**Results for crystals that contain platinum: elastic constant C33, mean nearest-neighbour distance and longitudinal speed of sound**

In this experiment the elastic constant C33, mean nearest-neighbour distance and longitudinal speed of sound of 8 crystals that contain platinum were computed with SevenNet-l3i5, and SevenNet was used for all runs. The table collects the results.

```json
[
  {"crystal": "PtPb2", "structure": "P31m", "C33 (GPa)": 26.14, "mean nearest-neighbour distance (Å)": 2.85, "longitudinal speed of sound (km/s)": 1.73},
  {"crystal": "ThPt2Si2", "structure": "Fmmm", "C33 (GPa)": 248.32, "mean nearest-neighbour distance (Å)": 2.60, "longitudinal speed of sound (km/s)": 4.13},
  {"crystal": "Al2Pt9Ge", "structure": "P-3m1", "C33 (GPa)": 304.26, "mean nearest-neighbour distance (Å)": 2.76, "longitudinal speed of sound (km/s)": 4.17},
  {"crystal": "Mn3CoNiPt", "structure": "P4mm", "C33 (GPa)": 150.66, "mean nearest-neighbour distance (Å)": 2.54, "longitudinal speed of sound (km/s)": 4.54},
  {"crystal": "Ta2Al3Pt", "structure": "P6_3/mmc", "C33 (GPa)": 306.95, "mean nearest-neighbour distance (Å)": 2.62, "longitudinal speed of sound (km/s)": 4.79},
  {"crystal": "Co6NiPt", "structure": "P-6m2", "C33 (GPa)": 382.25, "mean nearest-neighbour distance (Å)": 2.50, "longitudinal speed of sound (km/s)": 5.05},
  {"crystal": "MnFeNi3Pt3", "structure": "P4mm", "C33 (GPa)": 291.16, "mean nearest-neighbour distance (Å)": 2.55, "longitudinal speed of sound (km/s)": 5.14},
  {"crystal": "Fe5Co4Pt", "structure": "P4/mmm", "C33 (GPa)": 284.36, "mean nearest-neighbour distance (Å)": 2.40, "longitudinal speed of sound (km/s)": 5.53}
]
```

In the mean nearest-neighbour distance column, the top value is found for PtPb2 and the bottom value for Fe5Co4Pt, 2.85 Å and 2.40 Å respectively. As a rule, where the mean nearest-neighbour distance is larger, the longitudinal speed of sound is lower. The mean nearest-neighbour distance of Al2Pt9Ge is larger than that of ThPt2Si2, 2.76 Å compared with 2.60 Å, and still its longitudinal speed of sound is higher: 4.17 km/s for Al2Pt9Ge, 4.13 km/s for ThPt2Si2.